Point defects in crystals that contain hafnium: calculated outward shift of the neighbours, maximum atomic spin moment, maximum shift of a host atom and gap between filled and empty levels

The table contains 6 point defects in crystals that contain hafnium. For each crystal it shows the outward shift of the neighbours, maximum atomic spin moment, maximum shift of a host atom and gap between filled and empty levels, calculated with r2SCAN+D3(BJ)-ATM in the unnamed plane-wave code.

| crystal | crystal structure | defect | mean outward shift of neighbours (Å) | max. spin moment of an atom (μB) | max. shift of a host atom (Å) | gap between filled and empty levels (eV) |
|---|---|---|---|---|---|---|
| Zr2HfTiSi4O16 | C2 | Si vacancy (site 1 of 3), cell of 23 atoms | 0.149 | 0.741 | 0.2 | 1.3 |
| HfSF2 | P4/mmm | F vacancy, cell of 31 atoms | -0.064 | 0.072 | 0.1 | 1.0 |
| Zr2HfTiO8 | I-4 | Ti vacancy, cell of 47 atoms | 0.163 | 0.755 | 0.2 | 0.8 |
| Hf2SeS3 | P3m1 | Se vacancy, cell of 23 atoms | -0.002 | 0.000 | 0.0 | 0.1 |
| Hf3N4 | I-43d | Hf vacancy, cell of 27 atoms | 0.486 | 0.444 | 0.8 | 0.0 |
| ZrHf2TiO8 | P-42m | Zr vacancy, cell of 47 atoms | 0.211 | 0.334 | 0.3 | 0.0 |

Of all crystals in the table, the Hf vacancy in Hf3N4 has the largest outward shift of the neighbours and the F vacancy in HfSF2 the smallest. As a rule of thumb for this table, the larger the maximum shift of a host atom, the larger the outward shift of the neighbours. Not every pair of crystals follows it. The tendency does not hold for the F vacancy in HfSF2 and the Se vacancy in Hf2SeS3. For the F vacancy in HfSF2, the maximum shift of a host atom is 0.1 Å and the outward shift of the neighbours is -0.064 Å. For the Se vacancy in Hf2SeS3, they are 0.0 Å and -0.002 Å. So the F vacancy in HfSF2 has the larger maximum shift of a host atom but the smaller outward shift of the neighbours.